### Results for crystals that contain indium: band gaps

Listed below are 12 crystals that contain indium together with their band gaps, as obtained from calculations with RPBE in PySCF. All calculations used structures that had previously been relaxed with PBE. The mean atomic mass is obtained from the formula of each compound and is therefore not an outcome of the calculations.

```
crystal             band gap (eV)  mean atomic mass (u)
InSb (zinc blende)          0.000                 118.3
In2SbP (R3m)                0.000                  95.6
InAs (wurtzite)             0.000                  94.9
AlInSbP (Pmm2)              0.245                  73.6
GaIn3N4 (P3m1)              0.000                  58.8
Al6GaInB4As12 (P1)          0.497                  53.7
AlIn3N4 (P3m1)              0.283                  53.4
YScInN3 (P3m1)              1.239                  48.5
YAlInN3 (P3m1)              1.627                  45.5
Sc2InN3 (P-3m1)             1.087                  41.1
Al2InN3 (Cmc2_1)            2.256                  35.1
Al3Ga2InN6 (P3m1)           1.356                  34.9
```

The mean atomic mass and the band gap show a broad tendency to run in opposite directions. Crystals with a higher mean atomic mass mostly have a smaller band gap. The trend does not hold for all pairs. The mean atomic mass of AlInSbP is higher than that of GaIn3N4 (73.6 u against 58.8 u), but its band gap is larger (0.245 eV against 0.000 eV).